**Calculated ionisation energy, electron affinity and minimum direct gap of films that contain yttrium**

Using VASP with LAK, the ionisation energy, electron affinity and minimum direct gap were calculated for each of 6 films that contain yttrium, and the table records the results. The structures used here had first been relaxed with a different method, r2SCAN.

| crystal | crystal structure | film | ionisation energy (eV) | electron affinity (eV) | minimum direct gap (eV) |
|---|---|---|---|---|---|
| YAsO4(001) | I4_1/a | 11.1 Å | 7.8 | 3.06 | 4.74 |
| YClO(100) | P4/nmm | 9.7 Å | 6.3 | 1.47 | 5.21 |
| Ba2YNbO6(110) | Fm-3m | 9.0 Å | 5.6 | 3.06 | 2.50 |
| LaYO3(11-20) | P-3m1 | 7.5 Å | 4.4 | 1.24 | 3.16 |
| RbYS2(11-20) | R-3m | 6.1 Å | 4.4 | 2.13 | 2.27 |
| YN(001) | rock salt | 9.7 Å | 3.4 | 2.55 | 0.86 |

The largest minimum direct gap in the table belonged to YClO(100), at 5.21 eV, while YN(001) had the smallest minimum direct gap, at 0.86 eV. Crystals with a larger minimum direct gap mostly had a higher ionisation energy as well, though the tendency was not strict. One exception was YClO(100). Its minimum direct gap of 5.21 eV was larger than the 4.74 eV of YAsO4(001), but its ionisation energy of 6.3 eV was lower than the 7.8 eV of YAsO4(001).